Results for crystals of space group Imm2 that contain selenium: minimum direct gaps

For 8 crystals of space group Imm2 that contain selenium, we calculated the minimum direct gaps with PBE, using GPAW. The results are collected in the table. The structures used here come from an earlier relaxation with PBEsol, not with the method of the present calculations. The mean atomic mass follows from the formula of each crystal, so it is not a calculated result.

```
crystal,minimum direct gap (eV),mean atomic mass (u)
MgZn2Se3,1.7,65
Mg2HgSeS2,1.5,65
Cd5SeS4,1.0,77
Zn2HgSeS2,0.7,79
Cd2HgSeS2,0.4,95
Zn2HgTe2Se,0.3,111
Sc2GeTe2Se2,0.3,82
In2Se3,0.2,93
```

If you compare the mean atomic mass and the minimum direct gap column, you will see that a higher mean atomic mass mostly goes with a smaller minimum direct gap. One exception is Cd2HgSeS2, whose mean atomic mass of 95 u is higher than the 82 u of Sc2GeTe2Se2, whilst its minimum direct gap, 0.4 eV, is larger than 0.3 eV. Of all crystals in the table, MgZn2Se3 has the largest minimum direct gap (1.7 eV), and In2Se3 has the smallest minimum direct gap (0.2 eV).